Crystals that contain cadmium and their volume per atom, density and band gap

The volume per atom, density and band gap shown here for 15 crystals that contain cadmium were not measured but calculated, with PBEsol as implemented in the unnamed code. Unlike the other columns, the mean atomic mass was derived from the formula of each crystal rather than calculated.

\begin{tabular}{lrrrrr}
\hline
crystal & structure & volume per atom (Å³) & density (g/cm³) & band gap (eV) & mean atomic mass (u) \\
\hline
CaZn5CdCo5 & P3m1 & 14.300 & 7.5 & 0.0 & 64.5 \\
LiCdPd5Pt & P4/mmm & 14.711 & 11.9 & 0.0 & 105.8 \\
CdAg2GeTe4 & I-42m & 31.221 & 6.1 & 0.0 & 113.9 \\
TaGaCd2Bi4 & Pmm2 & 34.450 & 7.9 & 0.0 & 163.9 \\
CdO & P6\_3/mmc & 15.161 & 7.0 & 0.0 & 64.2 \\
CaCdBi4O12 & Pm & 14.323 & 7.6 & 0.4 & 65.6 \\
Zn2CdS3 & P6\_3mc & 20.945 & 4.5 & 1.5 & 56.6 \\
GaCdAsS & R3m & 23.561 & 5.1 & 0.5 & 72.3 \\
Mg2CdFeO4 & P4/mmm & 11.537 & 5.1 & 0.0 & 35.1 \\
CdAgN & P-6m2 & 17.662 & 7.3 & 0.0 & 78.1 \\
Al2CdSe4 & I-4 & 25.247 & 4.5 & 2.0 & 68.9 \\
Cd2SiGeAs3P & P1 & 23.554 & 5.1 & 0.4 & 72.7 \\
MgZn2Cd3Te6 & P31m & 31.886 & 5.5 & 1.1 & 104.8 \\
LuVCd & Fmm2 & 20.353 & 9.2 & 0.0 & 112.8 \\
BaSrCd4P4 & C2/m & 23.937 & 5.5 & 0.8 & 79.8 \\
\hline
\end{tabular}

On the whole, the density decreased as the band gap increased, so that crystals with a larger band gap mostly had a lower density. An exception to this tendency was CaCdBi4O12: its band gap was larger than that of Mg2CdFeO4 (0.4 eV against 0.0 eV), yet its density was higher (7.6 g/cm³ against 5.1 g/cm³).